## Calculated volumes per atom for crystals of four elements

VASP was used to calculate volumes per atom at the PBE+U level for 8 crystals of four elements, and the table reports the values obtained. Unlike the other quantities, the mean atomic mass requires no calculation of the crystal. It is fixed by the formula.

```
crystal       structure  volume per atom (Å³)  mean atomic mass (u)
Zn3Cr4Fe5O16       C222                 11.05                 33.55
Li2Mn2Si2O7        Ama2                 11.26                 22.46
ScGaCu2O4         P-3m1                 12.25                 38.22
Cr3CdNiO8          R-3m                 12.80                 35.01
KErMnO4          P4/nmm                 13.07                 46.47
Hf2TlNiF11          P-1                 14.96                 55.27
Cs2Li3CrO4         Ibam                 15.72                 40.26
Gd2Er4Zn2Si7       C2/m                 20.06                 87.39
```

Of all entries, Gd2Er4Zn2Si7 has the largest volume per atom, 20.06 Å³, and Zn3Cr4Fe5O16 the smallest, 11.05 Å³. In general, where the volume per atom is larger, the mean atomic mass is higher too. Compare Li2Mn2Si2O7 (volume per atom 11.26 Å³, mean atomic mass 22.46 u) with Zn3Cr4Fe5O16 (volume per atom 11.05 Å³, mean atomic mass 33.55 u). Here the crystal with the larger volume per atom has the lower mean atomic mass.